Ionisation energy, band gap and electron affinity of films with (010) faces

Listed below are ionisation energy, band gap and electron affinity of 11 films with (010) faces. All values were calculated with SCAN using VASP. All calculations use structures relaxed with PBEsol.

| crystal | crystal structure | film | ionisation energy (eV) | band gap (eV) | electron affinity (eV) |
|---|---|---|---|---|---|
| Rb2S(010) | Pnma | 10.1 Å | 2.96 | 2.0 | 0.94 |
| HfO2(010) | P2_1/c | 5.2 Å | 4.09 | 2.4 | 1.73 |
| Sc3AlN4(010) | P2_1/m | 7.7 Å | 3.52 | 0.8 | 2.75 |
| BaS2(010) | C2/c | 4.7 Å | 5.48 | 2.4 | 3.10 |
| GaIn4AsP4(010) | Cm | 4.1 Å | 5.56 | 1.9 | 3.65 |
| TiO2(010) | P2_1/c | 7.3 Å | 6.01 | 2.3 | 3.73 |
| CsI3(010) | Pnma | 13.6 Å | 5.89 | 2.1 | 3.78 |
| SiGe(010) | Ama2 | 22.2 Å, H-capped | 4.69 | 0.8 | 3.84 |
| ZnCd2SeS2(010) | Imm2 | 12.2 Å | 5.98 | 1.9 | 4.11 |
| Ta2O5(010) | Cmmm | 13.0 Å | 5.90 | 1.3 | 4.64 |
| Al4AsP3(010) | Cm | 9.8 Å | 5.89 | 1.2 | 4.68 |

The ionisation energy is highest for TiO2(010) and lowest for Rb2S(010). A higher ionisation energy tends to go with a larger electron affinity, though not without exceptions. The tendency fails for TiO2(010) and Al4AsP3(010): ionisation energy 6.01 eV against 5.89 eV, electron affinity 3.73 eV against 4.68 eV. The crystal with the higher ionisation energy, TiO2(010), has the smaller electron affinity.